In the table below, 14 films with (110) faces are listed together with their surface energy and mean nearest-neighbour distance, which were calculated with PET-MAD-S 1.6 using UPET.

| crystal | crystal structure | film | surface energy (J/m²) | mean nearest-neighbour distance (Å) |
|---|---|---|---|---|
| ScN(110) | rock salt | 11.1 Å | 3.1 | 2.1574 |
| Ta2W2Mo(110) | I4mm | 4.6 Å | 3.1 | 2.5886 |
| TaRe2(110) | I4/mmm | 6.7 Å | 2.9 | 2.6524 |
| NbP(110) | I4_1md | 5.8 Å | 2.2 | 2.4594 |
| VWGe4(110) | C2/m | 9.1 Å | 1.6 | 2.6094 |
| WGe2(110) | I4/mmm | 11.7 Å | 1.5 | 2.6032 |
| WP2(110) | C2/m | 11.6 Å | 1.4 | 2.3665 |
| Sc3In2N5(110) | I4/mmm | 6.8 Å | 1.2 | 2.2258 |
| ScInN2(110) | P4/mmm | 9.2 Å | 1.1 | 2.2309 |
| MgWO4(110) | I4_1/amd | 7.1 Å | 0.7 | 1.8237 |
| AlSb(110) | zinc blende | 13.1 Å | 0.7 | 2.6611 |
| LaC2(110) | I4/mmm | 11.0 Å | 0.6 | 1.7389 |
| Ba2AgSb(110) | Heusler | 14.8 Å | 0.5 | 3.5516 |
| CsKSiF6(110) | F-43m | 6.1 Å | 0.2 | 1.9462 |

In this set, the mean nearest-neighbour distance is largest for Ba2AgSb(110) and smallest for LaC2(110), with values of 3.5516 Å and 1.7389 Å. The values of the mean nearest-neighbour distance and of the surface energy show no evident relation to each other in this table. Although the mean nearest-neighbour distance of Ta2W2Mo(110) (2.5886 Å) is close to that of VWGe4(110) (2.6094 Å), their surface energy differs clearly: 3.1 J/m² against 1.6 J/m².